The table below lists the shear modulus and maximum zone-centre phonon frequency without LO shift of 10 crystals of space group C2/m, as calculated with PET-OMat-S in UPET.

```
crystal,shear modulus (GPa),"max. phonon at Γ, no LO shift (cm⁻¹)"
Cu3AuSn4,31,210.73
AgHgPd2,34,183.10
NiCu3Ag2,39,230.25
LuScFe4O8,52,642.76
Ni2Cu5,63,266.35
Ni5Pd2,71,246.95
Ta2MnCrW2,78,343.83
Co6Pd,83,239.73
YSc7N8,143,624.80
HfSiGe4N8,144,824.29
```

The shear modulus ranges from 31 GPa for Cu3AuSn4 to 144 GPa for HfSiGe4N8. As a rule, those crystals whose shear modulus is higher also have a maximum zone-centre phonon frequency without LO shift that is higher. Not every pair follows the trend. Co6Pd, whose shear modulus is higher than that of LuScFe4O8 (83 GPa versus 52 GPa), has a maximum zone-centre phonon frequency without LO shift of 239.73 cm⁻¹, which is lower than the 642.76 cm⁻¹ found for LuScFe4O8. Averaged over the 3 crystals that contain copper, the shear modulus is 44 GPa. For the remaining crystals the average is 86 GPa.

Such calculations leave open whether every crystal listed can be made. Some exist only on paper.